## Computed minimum direct gaps for crystals of space group Imm2 that contain phosphorus

For 9 crystals of space group Imm2 that contain phosphorus, the table lists minimum direct gaps. These are calculated values, obtained with HSE06@PBE in GPAW. These calculations start from structures relaxed earlier with r2SCAN. The mean atomic mass isn't a calculated result, of course: it follows directly from the formula.

```json
[
  {"crystal": "B3P2N", "minimum direct gap (eV)": 2.00, "mean atomic mass (u)": 18.06},
  {"crystal": "Al4GaP4N", "minimum direct gap (eV)": 1.44, "mean atomic mass (u)": 31.56},
  {"crystal": "Al5AsP4", "minimum direct gap (eV)": 2.13, "mean atomic mass (u)": 33.37},
  {"crystal": "AlGa4P5", "minimum direct gap (eV)": 2.39, "mean atomic mass (u)": 46.07},
  {"crystal": "AlGa4As4P", "minimum direct gap (eV)": 1.76, "mean atomic mass (u)": 63.65},
  {"crystal": "Ga3As2P", "minimum direct gap (eV)": 1.68, "mean atomic mass (u)": 65.00},
  {"crystal": "GaIn4P5", "minimum direct gap (eV)": 1.39, "mean atomic mass (u)": 68.39},
  {"crystal": "AlIn2As2P", "minimum direct gap (eV)": 1.26, "mean atomic mass (u)": 72.91},
  {"crystal": "Ga3Sb2P", "minimum direct gap (eV)": 0.78, "mean atomic mass (u)": 80.61}
]
```

Of all the crystals here, AlGa4P5 has the largest minimum direct gap (2.39 eV) and Ga3Sb2P the smallest (0.78 eV). In most cases a larger minimum direct gap goes with a lower mean atomic mass, although there are exceptions. The trend breaks down for AlGa4P5 and B3P2N. Although AlGa4P5 has the larger minimum direct gap of the two (2.39 eV and 2.00 eV), its mean atomic mass is higher than that of B3P2N (46.07 u and 18.06 u). Bear in mind that these calculations say nothing about whether every one of these crystals can be made. Some are known only as predictions.